# Calculated density, density of states near the Fermi level, formation energy and minimum optical phonon frequency for crystals of space group R3m that contain tin

For 15 crystals of space group R3m that contain tin, density, density of states near the Fermi level, formation energy and minimum optical phonon frequency were calculated with PBEsol using the unnamed plane-wave code and are tabulated below.

```
crystal     density (g/cm³)  DOS within 0.2 eV of the Fermi level (states/eV per atom)  formation energy (eV/atom)  min. optical phonon at Γ (cm⁻¹)
Si4GeSn5                4.8                                                       0.19                        0.18                               27
CdSnSb2                 5.7                                                       0.22                        0.04                               29
Ge5Sn3                  5.5                                                       0.12                        0.08                               31
InAgSn                  8.3                                                       0.42                        0.05                               42
SiGeSn2                 5.0                                                       0.19                        0.17                               43
Si3Ge4Sn                4.5                                                       0.08                        0.06                               45
CdSnAsP                 5.3                                                       0.09                       −0.05                               45
GaAgSn                  8.0                                                       0.39                        0.07                               50
ZrNbSn2O6               6.1                                                       0.43                       −2.22                               51
AgAuSn                 11.9                                                       0.31                        0.01                               60
Si3GeSnC3               4.7                                                       0.13                        0.30                               61
CuAgSn                  9.0                                                       0.33                        0.16                               65
Si2GeSn                 4.3                                                       0.07                        0.11                               66
Si3GeSn2C4              5.1                                                       0.11                        0.46                               68
Hf2GeSn                10.4                                                       0.50                       −0.01                               96
```

The minimum optical phonon frequency ranges from 27 cm⁻¹ for Si4GeSn5 to 96 cm⁻¹ for Hf2GeSn. Here the minimum optical phonon frequency says little about the density. The minimum optical phonon frequency hardly separates CuAgSn (65 cm⁻¹) from Si2GeSn (66 cm⁻¹), while the density does, at 9.0 g/cm³ and 4.3 g/cm³.